# Results for crystals that contain bromine: Poisson's ratio, Debye temperature and shear modulus

We calculated the Poisson's ratio, Debye temperature and shear modulus of 10 crystals that contain bromine with PET-OMat-S, using UPET 0.3.1. The values are collected below.

| crystal | structure | Poisson's ratio | elastic Debye temperature (K) | shear modulus (GPa) |
|---|---|---|---|---|
| Li6VBr2Cl6 | Fm-3m | 0.25 | 288.45 | 15 |
| Na5Br2Cl3 | Immm | 0.25 | 255.64 | 13 |
| Y2ZnP2Br2 | R3m | 0.35 | 186.94 | 11 |
| Cs4Cd3PbBr12 | Im-3m | 0.32 | 143.46 | 9 |
| Na3LiBr2Cl2 | Cmm2 | 0.40 | 141.37 | 4 |
| RbPbBr3 | cubic perovskite | 0.32 | 128.41 | 8 |
| KPb2Br5 | I4/mcm | 0.27 | 121.27 | 7 |
| Cs2MoBr3Cl3 | R3m | 0.30 | 105.71 | 4 |
| CsRbSn4Br5Cl5 | P1 | 0.23 | 105.67 | 4 |
| Cs4NbBiBr12 | R-3m | 0.25 | 77.85 | 3 |

Of all entries, Na3LiBr2Cl2 reaches the highest Poisson's ratio with 0.40, while CsRbSn4Br5Cl5 stays at 0.23, the lowest value listed. No clear trend connects the Poisson's ratio with the Debye temperature here. Whether all of these crystals can actually be made is not settled by calculations like these. Some exist only on paper.